# Calculated change in volume per atom and substitution energy for nitrogen-doped crystals

The table below lists the change in volume per atom and substitution energy of 11 nitrogen-doped crystals, all calculated with PBE in the unnamed code.

```
crystal    crystal structure                                                            defect  change in volume (%)  substitution energy (eV)
MnO2                  P4_2nm                                         N-doped, cell of 36 atoms                  0.12                     3.440
TaSi5C6                 P3m1                                         N-doped, cell of 48 atoms                 −0.38                    −0.727
Zr2NbMoC4               C2/m                                         N-doped, cell of 32 atoms                  0.02                    −1.321
Sc3InB                 Pm-3m                                         N-doped, cell of 35 atoms                 −2.14                    −3.739
HfTa3C4                 R-3m  N-doped, +3% biaxial strain in the (111) plane, cell of 32 atoms                 −0.06                    −1.038
LaYGeO5                   Pc                                         N-doped, cell of 32 atoms                  1.24                     4.830
ZnSiO3                  C2/m                                         N-doped, cell of 30 atoms                  0.36                     4.273
La4Se3S                Pm-3m                                         N-doped, cell of 32 atoms                 −1.17                     2.504
CoPdO2                  R-3m                                         N-doped, cell of 28 atoms                 −0.07                     2.327
In2CO                   P3m1                                         N-doped, cell of 36 atoms                 −0.28                     2.798
Ba2ScTaO6             P4/mmm                                         N-doped, cell of 40 atoms                  0.41                     5.438
```

The largest change in volume per atom in the table belongs to N-doped LaYGeO5, at 1.24 %, and the smallest to N-doped Sc3InB, at −2.14 %. As a rule, though not a strict one, the crystals with a larger change in volume per atom are also those with a higher substitution energy. One exception is N-doped Zr2NbMoC4 compared with N-doped La4Se3S. Although the change in volume per atom of N-doped Zr2NbMoC4 is larger, at 0.02 % against −1.17 %, its substitution energy of −1.321 eV is lower than the 2.504 eV of N-doped La4Se3S. We see the same kind of departure with N-doped HfTa3C4 and N-doped In2CO. Here the change in volume per atom is larger for N-doped HfTa3C4 (−0.06 %) than for N-doped In2CO (−0.28 %), and still the substitution energy of N-doped HfTa3C4 is lower, at −1.038 eV as opposed to 2.798 eV for N-doped In2CO. The mean change in volume per atom is 0.30 % for the 6 crystals that contain oxygen and −0.75 % for all the others.

The defects are neutral, and their energies refer to atoms exchanged with the pure elements.